Computed minimum direct gap and effective electron mass for crystals of three elements

The table below gives minimum direct gap and effective electron mass for 19 crystals of three elements. All values were obtained from mBJ calculations carried out in VASP. All structures used here were relaxed beforehand with r2SCAN.

```
crystal	structure	minimum direct gap (eV)	electron mass (mₑ)
Ga3As2P	Cmc2_1	1.8	0.19
LiAuTe4	P2/c	0.9	0.23
HfGeO3	cubic perovskite	2.6	0.35
K2Zn6O7	P4_2/mnm	2.8	0.40
SnS2O6	Pa-3	3.9	0.44
TaAgN2	R-3m	1.7	0.46
WPb3O6	Fm-3m	1.3	0.51
CaZrO3	cubic perovskite	4.7	0.62
CaTiO3	cubic perovskite	3.5	0.74
LiTaN2	R-3m	2.8	0.81
TiSiC2	P6_3mc	1.8	0.85
ScNiP	half-Heusler	1.3	1.20
Th2SN2	I4/mmm	2.8	1.22
Ag3AsS3	C2/c	2.3	1.30
CuAgSe	Cmcm	0.3	1.39
ScPdP	half-Heusler	1.2	1.41
NbAlO4	P2/c	4.1	1.73
ZrHf3O8	P1	5.2	1.86
LaTlS2	R-3m	2.5	4.84
```

The effective electron mass does not follow the minimum direct gap in any evident way here. Among these crystals, LaTlS2 has the largest effective electron mass, 4.84 mₑ, and Ga3As2P the smallest, 0.19 mₑ. Taking only the 4 crystals that contain sulfur, the mean effective electron mass comes to 1.95 mₑ. Over all other entries it is 0.85 mₑ.